Each row is one of 6 crystals that contain beryllium, with its calculated degree of spin polarisation near the Fermi level, band gap, mean nearest-neighbour distance and density. The method was PBE, and the program was VASP.

\begin{tabular}{lrrrr}
\hline
crystal & degree of spin polarisation (\%) & band gap (eV) & mean nearest-neighbour distance (Å) & density (g/cm³) \\
\hline
BeCo2O3 (Imm2) & 90.8 & 0.0 & 1.75 & 4.97 \\
MnZnBe4 (F-43m) & 60.6 & 0.0 & 2.27 & 4.55 \\
BeFeNi2 (P4/mmm) & 24.0 & 0.0 & 2.32 & 7.51 \\
CaTiBePb2 (P4/nmm) & 15.4 & 0.0 & 2.79 & 7.16 \\
SrTiBePb2 (P4/nmm) & 13.3 & 0.0 & 2.85 & 7.45 \\
BeCu3O4 (Cm) & 7.8 & 0.0 & 1.80 & 5.36 \\
\hline
\end{tabular}

At the top for density stands BeFeNi2, with 7.51 g/cm³. At the bottom stands MnZnBe4, with 4.55 g/cm³. Sort the rows by mean nearest-neighbour distance, and the density mostly rises along with it. One exception is MnZnBe4. Its mean nearest-neighbour distance is larger than that of BeCo2O3, 2.27 Å against 1.75 Å. Yet its density is lower, 4.55 g/cm³ against 4.97 g/cm³.